Calculated Young's modulus and maximum zone-centre phonon frequency without LO shift for 18 crystals that contain indium are tabulated here. Method: PET-OMat-S, program: UPET.

| crystal | structure | Young's modulus (GPa) | max. phonon at Γ, no LO shift (cm⁻¹) |
|---|---|---|---|
| Ga2In3As2N3 | Imm2 | 84.2 | 480.70 |
| LuMgZn3In3 | P-4m2 | 45.4 | 209.81 |
| GaIn5N6 | P-6m2 | 143.8 | 527.59 |
| AlIn4Sb5 | R3m | 46.9 | 293.35 |
| InBiN2 | R-3m | 155.1 | 431.81 |
| Mg2In3Ag3 | P-6m2 | 38.5 | 232.40 |
| AlInB2N4 | P-4m2 | 336.5 | 987.26 |
| KIn2SbC | P4mm | 25.6 | 349.67 |
| GaIn2Sb2P | Imm2 | 61.5 | 287.29 |
| YSc2In3N6 | C2 | 238.3 | 572.88 |
| ScAl2In3N6 | Cm | 169.0 | 671.56 |
| AlIn6Sb7 | Cm | 49.1 | 280.71 |
| Li4In2CoCu | R3m | 61.7 | 390.53 |
| In5SbAs3P | R3m | 60.2 | 288.49 |
| In2Pd9Sn | P-3m1 | 110.7 | 188.13 |
| YGaIn2N4 | Cm | 129.3 | 603.76 |
| Ga2InBAs4 | P3m1 | 84.2 | 576.47 |
| GaInSbAs | Pmm2 | 63.9 | 209.59 |

Where the Young's modulus is higher, the maximum zone-centre phonon frequency without LO shift is higher in most cases. The comparison between In2Pd9Sn and KIn2SbC breaks the pattern. The Young's modulus is 110.7 GPa for In2Pd9Sn and 25.6 GPa for KIn2SbC, but the maximum zone-centre phonon frequency without LO shift of In2Pd9Sn, 188.13 cm⁻¹, is lower than the 349.67 cm⁻¹ found for KIn2SbC. Mean Young's modulus: 179.5 GPa for the 7 crystals that contain nitrogen, 58.9 GPa for the rest.